**Data set of density, mean nearest-neighbour distance and effective hole mass for crystals of four elements**

The table below contains 19 crystals of four elements. For each of them it gives the density, mean nearest-neighbour distance and effective hole mass, which were calculated with rev-vdW-DF2 using VASP 6.6.1.

| crystal | density (g/cm³) | mean nearest-neighbour distance (Å) | hole mass (mₑ) |
|---|---|---|---|
| Ga4TeSeS2 (Cm) | 4.6 | 2.4491 | 0.4 |
| Sn8Te3Se4S (Pm) | 6.0 | 2.8088 | 0.3 |
| CuBiNCl (R3m) | 7.6 | 2.3713 | 0.8 |
| Cr3AlCl4O4 (Amm2) | 3.5 | 2.0722 | 1.0 |
| AuBiNF (P3m1) | 9.8 | 2.2065 | 1.4 |
| WMo3Te5S3 (Pm) | 7.3 | 2.5422 | 2.1 |
| CuH4Cl2O2 (Pmna) | 2.6 | 1.3485 | 1.4 |
| Ga2InBN4 (P3m1) | 6.3 | 1.8205 | 0.6 |
| NaInBrCl (Amm2) | 3.6 | 2.8636 | 0.6 |
| SnPbTeSe (Pmn2_1) | 7.1 | 2.9223 | 0.2 |
| TaReMo2S8 (Pmm2) | 6.3 | 2.4118 | 0.8 |
| LiBiNF (P3m1) | 6.3 | 2.0853 | 1.9 |
| WSiAs2O8 (Pm) | 4.6 | 1.7403 | 1.7 |
| VReMo2S8 (Imm2) | 5.4 | 2.3803 | 0.9 |
| W3MoTe4S4 (Pm) | 8.2 | 2.5248 | 1.2 |
| Sb4Te2Se3S (Cm) | 5.9 | 2.8787 | 0.2 |
| WMoSeS3 (Pm) | 6.8 | 2.4312 | 0.8 |
| Mg4SnTeSe4 (R3m) | 4.8 | 2.7974 | 0.6 |
| GaGe2BiS5 (P3m1) | 5.1 | 2.6256 | 0.5 |

In most cases, a crystal whose mean nearest-neighbour distance is larger has an effective hole mass that is smaller, although there are exceptions. WMo3Te5S3 and Ga2InBN4 go against this tendency. The mean nearest-neighbour distance of WMo3Te5S3 (2.5422 Å) is larger than that of Ga2InBN4 (1.8205 Å), yet its effective hole mass (2.1 mₑ) is larger than the effective hole mass of Ga2InBN4 (0.6 mₑ). The mean nearest-neighbour distance hardly separates Cr3AlCl4O4 (2.0722 Å) from LiBiNF (2.0853 Å), whereas the effective hole mass does: 1.0 mₑ for Cr3AlCl4O4 and 1.9 mₑ for LiBiNF. Averaged over the 6 crystals that contain selenium, the effective hole mass is 0.4 mₑ. For the remaining crystals the mean is 1.1 mₑ.